Calculated gap between filled and empty levels, maximum shift of a host atom and outward shift of the neighbours for point defects in crystals that contain hafnium

The gap between filled and empty levels, maximum shift of a host atom and outward shift of the neighbours in this table come from PBEsol calculations in the unnamed code and cover 10 point defects in crystals that contain hafnium.

```
crystal,crystal structure,defect,gap between filled and empty levels (eV),max. shift of a host atom (Å),mean outward shift of neighbours (Å)
HfTi2VO8,Pm,"O vacancy (site 4 of 8), cell of 23 atoms",0.000,0.3,0.233
HfGeO4,I4_1/a,"Hf vacancy, cell of 23 atoms",0.000,0.5,0.206
Sr2HfTiO6,I4/m,"Sr vacancy, cell of 39 atoms",0.000,0.2,0.112
ZrHf3O8,P-4m2,"Hf vacancy (site 2 of 2), cell of 47 atoms",0.092,0.2,0.098
Hf2AlPt2Sb,I-42d,"Sb-on-Al antisite, cell of 24 atoms",0.000,0.1,0.071
Ba2HfTiO6,Pmm2,"Hf-on-Ti antisite, cell of 40 atoms",2.456,0.1,0.067
HfSnO4,Cm,"Hf-on-Sn antisite (site 2 of 2), cell of 36 atoms",2.925,0.1,0.006
HfWTe3S,–,"W vacancy, sheet, cell of 35 atoms",0.000,0.4,-0.013
ZrHf2SeS5,–,"Hf-on-Zr antisite, sheet, cell of 36 atoms",0.931,0.0,-0.017
HfTiO4,C2/m,"O vacancy (site 2 of 4), cell of 35 atoms",0.621,0.2,-0.019
```

Crystals with a larger maximum shift of a host atom mostly have a smaller gap between filled and empty levels, though not in every case. The Hf vacancy in ZrHf3O8 does not fit the trend. Compared with the Sb-on-Al antisite in Hf2AlPt2Sb, its maximum shift of a host atom is larger (0.2 Å against 0.1 Å), while its gap between filled and empty levels is larger (0.092 eV against 0.000 eV). I also found the Hf-on-Sn antisite in HfSnO4 and the Hf-on-Zr antisite in ZrHf2SeS5 going against it. With 0.1 Å against 0.0 Å, the Hf-on-Sn antisite in HfSnO4 has a larger maximum shift of a host atom than the Hf-on-Zr antisite in ZrHf2SeS5, while its gap between filled and empty levels of 2.925 eV is larger than that of the Hf-on-Zr antisite in ZrHf2SeS5, which is 0.931 eV.